### Formation energy and degree of spin polarisation near the Fermi level of crystals of space group Pmm2

The formation energy and degree of spin polarisation near the Fermi level shown here for 8 crystals of space group Pmm2 were obtained by calculation, with PBEsol as the method and GPAW as the program.

```
crystal    formation energy (eV/atom)  degree of spin polarisation (%)
KVSO                          -1.3422                              100
KVSeO                         -1.2418                               98
KVTeO                         -1.0824                               61
NiAg2GeO4                     -0.8348                               24
FeCoNi2                       -0.0592                               54
MnNi6Pt                       -0.0378                               54
CoRhRu2                        0.0725                                6
NiPd2Rh                        0.0791                               13
```

No crystal in the table exceeds KVSO in degree of spin polarisation near the Fermi level, which reaches 100 % there, and none falls below CoRhRu2, at 6 %. As a rule, though not a strict one, the crystals with a higher formation energy are those with a lower degree of spin polarisation near the Fermi level. The tendency does not always hold. For MnNi6Pt the formation energy is -0.0378 eV/atom, for NiAg2GeO4 it is -0.8348 eV/atom. The degree of spin polarisation near the Fermi level of MnNi6Pt is 54 %, which is higher than the 24 % of NiAg2GeO4. Averaged over the 3 crystals that contain potassium, the degree of spin polarisation near the Fermi level comes to 86 %. For the remaining crystals the mean is 30 %. Consider the series KVSO 100 %, KVSeO 98 %, KVTeO 61 %. Only one element changes, moving down its group, and each step brings a smaller value of the degree of spin polarisation near the Fermi level.